Maximum atomic spin moment and band gap in crystals of space group R3

I ran WC calculations in Quantum ESPRESSO on 6 crystals of space group R3 to get their maximum atomic spin moment and band gap. The table gives the results. The crystal structures were relaxed beforehand with PBEsol, not with the method used here. The column with mean atomic mass is taken from the formula, not from any calculation.

| crystal | max. spin moment of an atom (μB) | mean atomic mass (u) | band gap (eV) |
|---|---|---|---|
| TiFe2BiO6 | 3.34 | 46.5 | 0.0 |
| V2RuBiO6 | 1.01 | 50.8 | 0.0 |
| Fe2RuBiO6 | 3.43 | 51.8 | 0.0 |
| ScFeBiSbO6 | 3.65 | 52.8 | 1.1 |
| Ti2MnPbO6 | 4.09 | 45.4 | 1.4 |
| Fe2SnPbO6 | 3.47 | 53.4 | 0.5 |

On the whole, the maximum atomic spin moment is larger where the band gap is larger.